**Crystals of three elements: calculated densities of states at the Fermi level**

For 12 crystals of three elements, we calculated the densities of states at the Fermi level with PBE, using FLEUR, and the results are collected in the table below. The mean atomic mass listed here is fixed by the formula and is therefore not an outcome of the calculations.

```
crystal            DOS at the Fermi level (states/eV per atom)  mean atomic mass (u)
RuWSi (P-62m)                                            1.127                 104.3
La3ScAg4 (Im-3m)                                         0.920                 111.6
CrWSb2 (P-3m1)                                           0.708                 119.8
Mg3ScAg4 (Im-3m)                                         0.625                  68.7
Ni2PdSn (Heusler)                                        0.617                  85.6
ScCd3Ag4 (Im-3m)                                         0.511                 101.7
ScZn3Ag4 (Im-3m)                                         0.505                  84.1
BaPd2As2 (I4/mmm)                                        0.436                 100.0
HfTiN2 (P-3m1)                                           0.410                  63.6
NiCu5Sn2 (Pmm2)                                          0.349                  76.7
TiAl6Mo (P4/mmm)                                         0.337                  38.2
Cu5AgSn2 (Pmm2)                                          0.257                  82.9
```

Crystals with a higher density of states at the Fermi level tend to have a higher mean atomic mass as well. The trend does not hold for Mg3ScAg4 and BaPd2As2. Although the density of states at the Fermi level of Mg3ScAg4, 0.625 states/eV per atom, is higher than that of BaPd2As2, 0.436 states/eV per atom, its mean atomic mass is lower, at 68.7 u against 100.0 u. Of all the entries, RuWSi reaches the highest density of states at the Fermi level, 1.127 states/eV per atom, whereas Cu5AgSn2 shows the lowest, 0.257 states/eV per atom.